The following table holds calculated distance to the site's neighbours and change in volume per atom for 10 point defects in crystals that contain cobalt. The calculations used SevenNet-l3i5 and were run in SevenNet 0.13.0.

| crystal | crystal structure | defect | mean distance to neighbours (Å) | change in volume (%) |
|---|---|---|---|---|
| Co2PdPtSi2 | P-4m2 | 12.5% Cu | 2.354 | 0.71 |
| Lu2Al8Co | P4/mmm | Ti-doped, cell of 33 atoms | 2.881 | -1.94 |
| Fe2Co3Ni3 | P4mm | 25% Ru | 2.522 | 0.63 |
| Co3Si | P6_3/mmc | Ni-doped, cell of 24 atoms | 2.470 | 0.18 |
| Co3PdSi4 | R3 | 12.5% Ga | 2.663 | 1.67 |
| FeCo5 | P-6m2 | 20% Al | 2.549 | 7.64 |
| Ti3Co3SiGe2 | P-6 | 16.7% As | 2.538 | 0.06 |
| FeCoSi | P-3m1 | 16.7% Ga, −1.2% biaxial strain in the (0001) plane | 2.567 | -0.13 |
| Co6WMo | P-6m2 | 16.7% Ni | 2.539 | 0.22 |
| VCo2Sn | Heusler | 25% Al | 2.462 | -2.69 |

The table shows no clear relation between distance to the site's neighbours and change in volume per atom. A nearly equal distance to the site's neighbours, 2.549 Å for FeCo5 with 20% Al and 2.538 Å for Ti3Co3SiGe2 with 16.7% As, does not mean a similar change in volume per atom. The values are 7.64 % and 0.06 %.